Using CP2K with PBE, we computed the density, mean nearest-neighbour distance and formation energy for a set of 9 crystals that contain boron, listed in the table that follows. The mean atomic mass in the table is not a calculated result but follows directly from each formula.

| crystal | density (g/cm³) | mean atomic mass (u) | mean nearest-neighbour distance (Å) | formation energy (eV/atom) |
|---|---|---|---|---|
| Al2InBN4 (P-42m) | 4.7 | 29.45 | 1.79 | -0.67 |
| WB2 (P6/mmm) | 12.9 | 68.49 | 1.97 | -0.10 |
| B3PN2 (Imm2) | 3.3 | 15.24 | 1.65 | -0.52 |
| B4Sb2PN (R3m) | 5.0 | 41.47 | 1.94 | 0.48 |
| LuCo3B2 (P6/mmm) | 9.8 | 62.23 | 2.20 | -0.53 |
| MgAl3B8 (Pmmm) | 3.0 | 15.98 | 1.95 | -0.08 |
| InBC (P6_3/mmc) | 6.0 | 45.88 | 2.05 | 0.44 |
| Cd3Si3B2C2 (P-6m2) | 5.2 | 46.71 | 2.16 | 0.76 |
| CrWB2 (Amm2) | 11.3 | 64.36 | 2.03 | -0.43 |

At the top of the range, the mean nearest-neighbour distance of LuCo3B2 is largest, at 2.20 Å. At the bottom sits B3PN2, with 1.65 Å. There is a general tendency for a higher mean atomic mass to come with a larger mean nearest-neighbour distance, with some exceptions. Compare Cd3Si3B2C2 with WB2: the mean nearest-neighbour distance is larger for Cd3Si3B2C2 (2.16 Å against 1.97 Å), while the mean atomic mass is lower (46.71 u against 68.49 u). Take WB2 and MgAl3B8. Their mean nearest-neighbour distance is almost the same, 1.97 Å and 1.95 Å, but the mean atomic mass comes out clearly different, 68.49 u and 15.98 u.